Computed elastic constant C13, density and elastic constant C11 of crystals of space group R-3m

For 13 crystals of space group R-3m, SevenNet-0 calculations in SevenNet yield the elastic constant C13, density and elastic constant C11 shown in the table. The mean atomic mass does not come from the calculations. It follows directly from the formula.

```
crystal,C13 (GPa),density (g/cm³),mean atomic mass (u),C11 (GPa)
Ni5Cu3,119.09,9.089,60.5,283
NbCu,105.16,8.235,78.2,153
Eu2SeO,43.53,7.421,99.7,86
InAg3O2,54.41,7.047,78.4,61
YGa4N5,145.04,6.722,43.8,356
Mn5Al2,75.00,6.566,47.0,194
AlAgO2,63.25,6.068,41.7,264
Sc3In2N5,103.90,6.024,43.5,298
YScTe2,52.35,5.873,97.3,92
Y3AlN4,114.26,5.506,43.7,262
Y2ScAlN4,126.84,5.127,38.2,296
CaGeS2,43.33,3.367,44.2,116
Mg8As4BrCl3,22.17,3.202,42.5,67
```

- In general, where the elastic constant C13 is higher, the elastic constant C11 is higher too.
- Compare NbCu and AlAgO2. The elastic constant C13 of NbCu is higher, 105.16 GPa against 63.25 GPa, yet its elastic constant C11 of 153 GPa is lower than the 264 GPa of AlAgO2.
- The elastic constant C13 ranges from 22.17 GPa for Mg8As4BrCl3 up to 145.04 GPa for YGa4N5.
- Averaged over the 4 crystals that contain nitrogen, the elastic constant C13 is 122.51 GPa. The other crystals average 64.25 GPa.